# Calculated density and volume per atom for a set of crystals of space group Cmcm

Here are the calculated density and volume per atom for 13 crystals of space group Cmcm, obtained with PBE in VASP. For completeness: the mean atomic mass is derived from the formula alone.

| crystal | density (g/cm³) | volume per atom (Å³) | mean atomic mass (u) |
|---|---|---|---|
| Au2Pd | 16.30 | 16.99 | 166.8 |
| Zr3BiN | 8.58 | 19.21 | 99.3 |
| SrAg2Hg | 8.22 | 25.45 | 126.0 |
| InCd2O | 7.38 | 20.02 | 88.9 |
| CuAgS | 5.87 | 19.17 | 67.8 |
| CuSe | 5.84 | 20.28 | 71.3 |
| SrBiClO2 | 5.77 | 20.94 | 72.8 |
| ZrSi | 5.59 | 17.72 | 59.7 |
| CaCuTeO | 5.50 | 18.68 | 61.8 |
| LiVNiO4 | 4.01 | 10.67 | 25.8 |
| LiZrCuS3 | 3.88 | 18.38 | 43.0 |
| LiCuSi2 | 3.43 | 15.32 | 31.7 |
| CaLiF3 | 2.61 | 13.24 | 20.8 |

- On the whole, the volume per atom is larger where the mean atomic mass is higher.
- Compare Au2Pd with CuSe: mean atomic mass 166.8 u against 71.3 u, volume per atom 16.99 Å³ against 20.28 Å³. The mean atomic mass of Au2Pd is higher, and still its volume per atom is smaller.
- The volume per atom is largest for SrAg2Hg (25.45 Å³) and smallest for LiVNiO4 (10.67 Å³).